We calculated the density and volume per atom of 15 crystals of two elements with PBE in VASP 6.6.1. The table reports the results.

| crystal | structure | density (g/cm³) | volume per atom (Å³) |
|---|---|---|---|
| WTe | Fd-3m | 12.9 | 20.1 |
| In3As | P6mm | 5.2 | 33.6 |
| PtGe | NiAs type | 12.7 | 17.5 |
| AgSi2 | P4/mmm | 3.6 | 24.9 |
| Al2O | P1 | 2.6 | 14.7 |
| NaTi2 | cubic Laves | 3.1 | 21.5 |
| CaS3 | P4/mmm | 3.0 | 18.8 |
| AgCl | P-3m1 | 5.4 | 22.1 |
| LiF | Cc | 2.8 | 7.7 |
| Al2H5 | P-6m2 | 1.2 | 11.4 |
| Al7N | P-6m2 | 2.7 | 15.6 |
| Zr2S | Immm | 6.0 | 19.9 |
| GaP4 | Cmmm | 3.4 | 19.1 |
| Ca3Mn | Cu3Au type | 2.2 | 33.4 |
| Sr2Be | cubic Laves | 2.5 | 40.2 |

Of all crystals in the table, Sr2Be has the largest volume per atom, at 40.2 Å³. The smallest volume per atom belongs to LiF, at 7.7 Å³. The density and the volume per atom show no clear relation in this table. The density of a crystal is its mean atomic mass divided by its volume per atom. With the mass in u and the volume in Å³, multiplying by 1.6605 gives the density in g/cm³. Of the crystals in the table, 3 contain aluminium. Their volume per atom averages 13.9 Å³, against 23.2 Å³ for the others.